# Gap between filled and empty levels and maximum atomic spin moment of point defects in crystals that contain oxygen

Each of the 10 point defects in crystals that contain oxygen in the table has its gap between filled and empty levels and maximum atomic spin moment listed, as calculated with B3LYP in VASP. The crystal structures had been relaxed with PBE before these calculations.

```
crystal     crystal structure                                      defect  gap between filled and empty levels (eV)  max. spin moment of an atom (μB)
ScBiO3                    R3c                  Mn-doped, cell of 30 atoms                                     3.433                             3.692
LuYTa2O8                   P2           Li interstitial, cell of 25 atoms                                     0.000                             0.516
CsBe2BO3F2                R32                 B vacancy, cell of 35 atoms                                     0.000                             0.776
BaSrTi2O6                 R3m  Ti vacancy (site 1 of 2), cell of 29 atoms                                     0.000                             0.838
SnSiO4                   Cmmm                  Cr-doped, cell of 24 atoms                                     2.018                             2.029
Ba2LaSbO6                 R-3                   N-doped, cell of 40 atoms                                     2.687                             0.568
SiO2                 P4_12_12            H interstitial, cell of 25 atoms                                     5.174                             0.386
ZrHfO4                  P-4m2                Zr vacancy, cell of 23 atoms                                     2.169                             0.680
MgZn2O3                Cmc2_1  Zn vacancy (site 2 of 2), cell of 23 atoms                                     0.000                             0.477
Ti3MnO8                P6_3mc                   V-doped, cell of 24 atoms                                     2.176                             2.995
```

Of all entries, Mn-doped ScBiO3 has the largest maximum atomic spin moment (3.692 μB) and the H interstitial in SiO2 the smallest maximum atomic spin moment (0.386 μB). Sorting the crystals by maximum atomic spin moment leaves the gaps between filled and empty levels without a clear trend.